Density, lattice parameter a and formation energy of crystals of space group P3m1 that contain selenium from calculation

Collected here are the density, lattice parameter a and formation energy of 15 crystals of space group P3m1 that contain selenium. None of the values is taken from experiment, since each was obtained in a rev-vdW-DF2 calculation with Quantum ESPRESSO.

```json
[
  {"crystal": "Zr2Te3Se", "density (g/cm³)": 6.1, "a (Å)": 3.8516, "formation energy (eV/atom)": -0.89},
  {"crystal": "Hf2PtSn2Se10", "density (g/cm³)": 7.0, "a (Å)": 3.7871, "formation energy (eV/atom)": -0.74},
  {"crystal": "Hf3TaTe6Se2", "density (g/cm³)": 8.1, "a (Å)": 3.7725, "formation energy (eV/atom)": -0.68},
  {"crystal": "MgGe2SnSe5", "density (g/cm³)": 5.3, "a (Å)": 3.9848, "formation energy (eV/atom)": -0.45},
  {"crystal": "In3GeSbSe7", "density (g/cm³)": 5.9, "a (Å)": 4.0096, "formation energy (eV/atom)": -0.40},
  {"crystal": "TiPt4Te6Se4", "density (g/cm³)": 8.9, "a (Å)": 3.9141, "formation energy (eV/atom)": -0.40},
  {"crystal": "GaInTeSe", "density (g/cm³)": 5.3, "a (Å)": 4.0725, "formation energy (eV/atom)": -0.37},
  {"crystal": "Ta3WTe6Se2", "density (g/cm³)": 9.0, "a (Å)": 3.5812, "formation energy (eV/atom)": -0.34},
  {"crystal": "TiMo4Te6Se4", "density (g/cm³)": 7.1, "a (Å)": 3.4801, "formation energy (eV/atom)": -0.31},
  {"crystal": "GaGe2SbSe5", "density (g/cm³)": 5.7, "a (Å)": 3.9336, "formation energy (eV/atom)": -0.29},
  {"crystal": "WMo3Te6Se2", "density (g/cm³)": 8.0, "a (Å)": 3.4851, "formation energy (eV/atom)": -0.26},
  {"crystal": "W2Te3Se", "density (g/cm³)": 9.4, "a (Å)": 3.4852, "formation energy (eV/atom)": -0.13},
  {"crystal": "MoSn3Te4Se4", "density (g/cm³)": 6.6, "a (Å)": 3.7737, "formation energy (eV/atom)": -0.10},
  {"crystal": "Pt4Te5SeS2", "density (g/cm³)": 9.3, "a (Å)": 3.7373, "formation energy (eV/atom)": -0.02},
  {"crystal": "Sn2Te5SeC", "density (g/cm³)": 6.4, "a (Å)": 4.1240, "formation energy (eV/atom)": 0.36}
]
```

The lattice parameter a of Sn2Te5SeC, 4.1240 Å, is the largest in the set, whereas that of TiMo4Te6Se4, 3.4801 Å, is the smallest. As a rule, though not without exceptions, the crystals with a higher density are those with a smaller lattice parameter a. Not all crystals follow the trend, as Pt4Te5SeS2 and TiMo4Te6Se4 show. The density is higher for Pt4Te5SeS2 (9.3 g/cm³ versus 7.1 g/cm³), but the lattice parameter a of Pt4Te5SeS2, 3.7373 Å, is larger than that of TiMo4Te6Se4, 3.4801 Å. For the 3 crystals that contain tungsten, the mean lattice parameter a is 3.5172 Å, and for all other crystals in the table it is 3.8701 Å.